# Cadmium-doped crystals that contain oxygen: calculated change in volume per atom, distance to the site's neighbours and gap between filled and empty levels

This table holds calculated values, not measured ones: the change in volume per atom, distance to the site's neighbours and gap between filled and empty levels of 11 cadmium-doped crystals that contain oxygen, obtained with r2SCAN+D3(BJ)-ATM in the unnamed plane-wave code.

| crystal | crystal structure | defect | change in volume (%) | mean distance to neighbours (Å) | gap between filled and empty levels (eV) |
|---|---|---|---|---|---|
| ZnGeO3 | R3c | Cd-doped, cell of 40 atoms | 1.267 | 2.11 | 2.4 |
| GaAgO2 | Pna2_1 | Cd-doped, cell of 32 atoms | 1.388 | 2.16 | 0.0 |
| LaGaO3 | R-3c | Cd-doped, cell of 30 atoms | 3.716 | 2.15 | 0.0 |
| ZnAl2O4 | spinel | Cd-doped, cell of 56 atoms | 1.430 | 2.08 | 4.6 |
| ZrO2 | P4_2/nmc | Cd-doped, cell of 48 atoms | 0.830 | 2.19 | 0.0 |
| ZnGa2O4 | spinel | Cd-doped, cell of 56 atoms | 1.323 | 2.11 | 3.1 |
| KZn2BBr2O3 | R32 | Cd-doped, cell of 63 atoms | 1.032 | 2.16 | 4.2 |
| ScSbO4 | I-4 | Cd-doped, cell of 48 atoms | -5.189 | 2.11 | 0.5 |
| NbAlO4 | C2/m | Cd-doped, cell of 36 atoms | 4.014 | 2.16 | 0.6 |
| Al4Bi2O9 | Pbam | Cd-doped, cell of 30 atoms | 5.101 | 2.17 | 0.0 |
| NbInO4 | P2/c | Cd-doped, cell of 24 atoms | 1.328 | 2.24 | 0.0 |

If I take the 4 crystals that contain zinc, their gaps between filled and empty levels average 3.6 eV. For the rest of the table the average is 0.2 eV. Crystals with a larger distance to the site's neighbours mostly have a smaller gap between filled and empty levels. Compare Cd-doped KZn2BBr2O3 with Cd-doped ScSbO4. Although Cd-doped KZn2BBr2O3 has the larger distance to the site's neighbours, 2.16 Å against 2.11 Å, its gap between filled and empty levels of 4.2 eV is larger than that of Cd-doped ScSbO4, 0.5 eV.